For 9 cadmium-doped crystals that contain tin, the table gives substitution energy, change in volume per atom and distance to the site's neighbours. The values come from PBE calculations run in VASP 6.6.1.

| crystal | crystal structure | defect | substitution energy (eV) | change in volume (%) | mean distance to neighbours (Å) |
|---|---|---|---|---|---|
| AlCuSn2O6 | R3 | Cd-doped, cell of 40 atoms | 4.3 | 3.42 | 2.28 |
| Mg4SiSnO8 | F-43m | Cd-doped, cell of 28 atoms | 4.1 | 3.28 | 2.27 |
| La3Sn | Cu3Au type | Cd-doped, cell of 32 atoms | 1.3 | 0.21 | 3.61 |
| InCu4Au3Sn4 | P4mm | Cd-doped, cell of 24 atoms | 0.4 | 1.40 | 2.94 |
| ZnSnAsP | Pmm2 | Cd-doped, cell of 32 atoms | 0.4 | 1.47 | 2.60 |
| LiAg2Sn | Heusler | Cd-doped, cell of 32 atoms | 0.3 | 1.01 | 2.97 |
| Cu2SnBi | P-6m2 | Cd-doped, cell of 32 atoms | 0.3 | −0.39 | 2.82 |
| Li2ZnSnSe4 | I-4 | Cd-doped, cell of 32 atoms | 0.2 | 1.58 | 2.66 |
| Cu2ZnSnS4 | I-4 | Cd-doped, cell of 32 atoms | 0.2 | 3.29 | 2.54 |

Change in volume per atom ranges from −0.39 % for Cd-doped Cu2SnBi up to 3.42 % for Cd-doped AlCuSn2O6. On the whole, distance to the site's neighbours runs against change in volume per atom: where the change in volume per atom is larger, the distance to the site's neighbours tends to be smaller. Compare Cd-doped LiAg2Sn with Cd-doped Cu2SnBi. Cd-doped LiAg2Sn has the larger change in volume per atom, 1.01 % against −0.39 %, and still its distance to the site's neighbours of 2.97 Å is larger than the 2.82 Å of Cd-doped Cu2SnBi. The defects are neutral, and their energies are for atoms exchanged with the pure elements.